This memo covers 8 crystals of space group P3m1 that contain iodine. Their Young's modulus and lattice parameter a come from PET-MAD-S 1.6+D3(BJ) calculations run in UPET and are given in the table that follows.

| crystal | Young's modulus (GPa) | a (Å) |
|---|---|---|
| ZrPI | 52 | 3.8865 |
| HfPI | 53 | 3.8415 |
| PTeI | 40 | 3.9241 |
| MgZnAsI | 33 | 4.1725 |
| AsTeI | 36 | 4.0432 |
| ZnCdAsI | 42 | 4.1813 |
| ZnHgBiI | 31 | 4.5608 |
| Ag4I3Cl | 16 | 4.4322 |

The lattice parameter a spans a range from 3.8415 Å for HfPI up to 4.5608 Å for ZnHgBiI. In most rows, a larger lattice parameter a is paired with a lower Young's modulus. Treat this as a tendency, not a rule. A counterexample: ZnCdAsI (lattice parameter a 4.1813 Å, Young's modulus 42 GPa) and AsTeI (lattice parameter a 4.0432 Å, Young's modulus 36 GPa). The lattice parameter a of ZnCdAsI is larger, yet its Young's modulus is higher. Splitting the table by whether the crystals contain phosphorus gives a mean lattice parameter a of 3.8840 Å for those 3 crystals and 4.2780 Å for the rest.

Whether all of these crystals can be made is not something these calculations show, and a few exist only on paper.